Computed minimum direct gap, ionisation energy and electron affinity for films that contain oxygen

We calculate the minimum direct gap, ionisation energy and electron affinity of 15 films that contain oxygen with PBE, using Quantum ESPRESSO, and collect the values in the table below. All calculations use structures relaxed beforehand with r2SCAN.

| crystal | crystal structure | film | minimum direct gap (eV) | ionisation energy (eV) | electron affinity (eV) |
|---|---|---|---|---|---|
| ZrSiGe2O8(100) | Cmmm | 9.3 Å | 1.098 | 6.832 | 5.74 |
| In2O3(100) | C2/m | 11.6 Å | 0.784 | 6.302 | 5.52 |
| HfSnO4(110) | I4_1md | 9.6 Å | 2.486 | 7.812 | 5.35 |
| SiO2(0001) | P3_221 | 9.1 Å | 3.919 | 8.330 | 4.47 |
| Nb2O5(110) | C2/m | 11.0 Å | 2.527 | 6.642 | 4.24 |
| ZrSeO(100) | P4/nmm | 5.5 Å | 0.863 | 4.843 | 3.98 |
| PbSO3(010) | P2_1/m | 8.0 Å | 2.601 | 5.944 | 3.42 |
| MgZnO2(11-20) | P-6m2 | 7.0 Å | 2.388 | 4.763 | 3.38 |
| NaNO2(100) | Imm2 | 8.9 Å | 2.408 | 5.412 | 3.16 |
| Sr2PdO3(001) | Immm | 6.4 Å | 0.409 | 2.825 | 2.56 |
| Y2O3(010) | Pccn | 12.1 Å | 2.518 | 4.138 | 1.81 |
| ZrO2(010) | P2_1/c | 7.8 Å | 2.020 | 3.681 | 1.66 |
| LaCuO2(11-20) | R-3m | 5.7 Å | 1.740 | 3.227 | 1.53 |
| Cs2O(11-20) | R-3m | 10.3 Å | 0.825 | 2.221 | 1.44 |
| NaLaO2(11-20) | R-3m | 7.2 Å | 2.469 | 3.712 | 1.33 |

In general, the electron affinity rises with the ionisation energy, although not in every case. NaLaO2(11-20) departs from this tendency: its ionisation energy is higher than that of Sr2PdO3(001) (3.712 eV against 2.825 eV), yet its electron affinity is smaller (1.33 eV against 2.56 eV). SiO2(0001) and ZrSiGe2O8(100) also depart from the tendency: SiO2(0001) has the higher ionisation energy (8.330 eV against 6.832 eV), yet its electron affinity is smaller (4.47 eV against 5.74 eV).